We calculated the minimum direct gap and effective electron mass of 7 crystals that contain potassium with LDA in ABINIT. The table collects the results. The calculations use structures previously relaxed with PBEsol. The mean atomic mass is not computed but derived from the chemical formula.

```
crystal            mean atomic mass (u)  minimum direct gap (eV)  electron mass (mₑ)
K2TaPO6 (Fm-3m)                    38.6                      2.8                0.71
K2TaSbO6 (Fm-3m)                   47.7                      2.5                0.37
K2TaAsO6 (Fm-3m)                   43.0                      1.9                0.36
RbKIBr (P4/mmm)                    82.8                      3.8                0.33
KBaNbPbO6 (F-43m)                  57.3                      1.4                0.29
KInTe2 (I4/mcm)                   102.3                      1.0                0.25
KAg2PS4 (I-42m)                    51.8                      1.6                0.22
```

Of all entries, K2TaPO6 has the largest effective electron mass and KAg2PS4 the smallest effective electron mass, with 0.71 mₑ and 0.22 mₑ. Where the effective electron mass is larger, the mean atomic mass is mostly lower. Against this tendency, RbKIBr has a larger effective electron mass than KAg2PS4 (0.33 mₑ and 0.22 mₑ) and still a higher mean atomic mass (82.8 u and 51.8 u).